Here are 10 point defects in crystals that contain selenium. We calculated their defect formation energy, outward shift of the neighbours and maximum shift of a host atom with rev-vdW-DF2, using VASP.

```
crystal     crystal structure                                                     defect  defect formation energy (eV)  mean outward shift of neighbours (Å)  max. shift of a host atom (Å)
TaMoSeS3                 P3m1                        Mo-on-Ta antisite, cell of 24 atoms                           0.5                                 -0.03                           0.03
GeBiSbSe4                 R3m       Se vacancy (next to 3 Bi and 3 Ge), cell of 27 atoms                           1.7                                 -0.08                           0.16
Ta2PdSe6                 C2/m                 Se vacancy (site 3 of 3), cell of 26 atoms                           2.7                                  0.05                           0.12
W2Se3S                   P3m1  Se-on-W antisite (next to 3 S and 3 Se), cell of 24 atoms                           5.2                                  0.09                           0.17
WSeS                       Pm                  S vacancy (site 2 of 4), cell of 23 atoms                           3.5                                 -0.06                           0.09
PdSeS                  P2_1/c                 Pd vacancy (site 1 of 2), cell of 23 atoms                           1.4                                  0.05                           0.19
Ge2SnTe2Se               P3m1         Te-on-Ge antisite (next to 6 Te), cell of 24 atoms                           1.4                                  0.12                           0.21
PtSe2               CdI2 type                        Se-on-Pt antisite, cell of 27 atoms                           2.2                                  0.14                           0.14
Pb2SeS                 P4/nmm                                S vacancy, cell of 31 atoms                           2.4                                 -0.07                           0.36
Ga2TeSe                 P-6m2                               Te vacancy, cell of 31 atoms                           2.1                                 -0.27                           0.29
```

Compare the outward shift of the neighbours with the defect formation energy. There's no clear pattern in this table. For the defect formation energy, the two ends are the Se-on-W antisite in W2Se3S at 5.2 eV and the Mo-on-Ta antisite in TaMoSeS3 at 0.5 eV.

All defects here carry no charge. The energies assume atoms are exchanged with the pure elements.